## Crystals of space group P6_3/mmc that contain carbon: calculated lattice parameter a and Debye temperature

For 8 crystals of space group P6_3/mmc that contain carbon, the lattice parameter a and Debye temperature were computed with PET-OMat-S. The program used was UPET. The table summarises the results. Unlike the other columns, the mean atomic mass does not come from the calculations but from the formula of each crystal.

| crystal | mean atomic mass (u) | a (Å) | elastic Debye temperature (K) |
|---|---|---|---|
| Zr2HfC | 93 | 3.29 | 333 |
| YIn3C3 | 67 | 3.75 | 413 |
| Nb2RuC | 75 | 3.09 | 442 |
| AlMo3C2 | 56 | 3.05 | 532 |
| Nb4GeC3 | 60 | 3.20 | 593 |
| ScWC2 | 63 | 3.11 | 602 |
| ScGa3C3 | 41 | 3.39 | 635 |
| C | 12 | 2.52 | 2214 |

Broadly speaking, the Debye temperature decreases as the mean atomic mass increases in this set, so that a higher mean atomic mass generally means a lower Debye temperature. Not every crystal fits this picture. For ScWC2 the mean atomic mass is 63 u, which is higher than the 56 u of AlMo3C2, but for AlMo3C2 the Debye temperature is 532 K, and that of ScWC2, 602 K, is higher. Of the crystals in the table, C has the highest Debye temperature, 2214 K, and Zr2HfC has the lowest, 333 K.